Values of mean nearest-neighbour distance, minimum direct gap, surface energy and ionisation energy for films with (100) faces

The following table covers 11 films with (100) faces. It shows their calculated mean nearest-neighbour distance, minimum direct gap, surface energy and ionisation energy, obtained with r2SCAN in the unnamed code.

```
crystal          crystal structure    film  mean nearest-neighbour distance (Å)  minimum direct gap (eV)  surface energy (J/m²)  ionisation energy (eV)
In2CuAsSe2(100)              I-4m2   4.2 Å                                 2.48                    0.746                   0.39                    4.89
Ag2HgSiTe4(100)              I-42m   9.4 Å                                 2.61                    0.675                   0.40                    5.40
CsAg3S2(100)                  C2/m  14.6 Å                                 2.65                    0.823                   0.44                    4.14
Ba2Cu2O3(100)                 C2/m  19.4 Å                                 1.98                    2.249                   0.55                    3.47
Sr2Ca2Bi2O(100)               Imm2   4.8 Å                                 2.70                    0.812                   0.61                    2.65
ThHfSi2O8(100)               I-4m2  10.3 Å                                 1.73                    4.906                   0.87                    7.28
ZrTiO4(100)                   Pmma   5.8 Å                                 1.92                    3.017                   0.92                    6.70
Mg2AlAgS4(100)               I-42m  14.2 Å                                 2.31                    2.115                   0.94                    6.50
LaZnPO(100)                 P4/nmm   8.0 Å                                 2.33                    1.626                   0.97                    4.00
Al4GaP5(100)                  Imm2   7.8 Å                                 2.33                    1.792                   1.01                    5.95
BeCdSn2P4(100)                 I-4  14.2 Å                                 2.32                    0.326                   1.03                    4.87
```

The largest minimum direct gap in this set belongs to ThHfSi2O8(100), and the smallest minimum direct gap belongs to BeCdSn2P4(100). Their values are 4.906 eV and 0.326 eV. For most crystals here, the minimum direct gap and the mean nearest-neighbour distance change in opposite directions. A larger minimum direct gap usually comes with a smaller mean nearest-neighbour distance.

Not every pair fits. Compare CsAg3S2(100) (minimum direct gap 0.823 eV, mean nearest-neighbour distance 2.65 Å) with BeCdSn2P4(100) (minimum direct gap 0.326 eV, mean nearest-neighbour distance 2.32 Å). The minimum direct gap is larger for CsAg3S2(100), and yet the mean nearest-neighbour distance is larger. The same kind of exception appears for Sr2Ca2Bi2O(100) and Ag2HgSiTe4(100). Although Sr2Ca2Bi2O(100) has the larger minimum direct gap of the two (0.812 eV against 0.675 eV), its mean nearest-neighbour distance of 2.70 Å is larger than that of Ag2HgSiTe4(100), which is 2.61 Å. The 5 crystals that contain oxygen have a mean minimum direct gap of 2.522 eV. For the rest, the mean is 1.080 eV.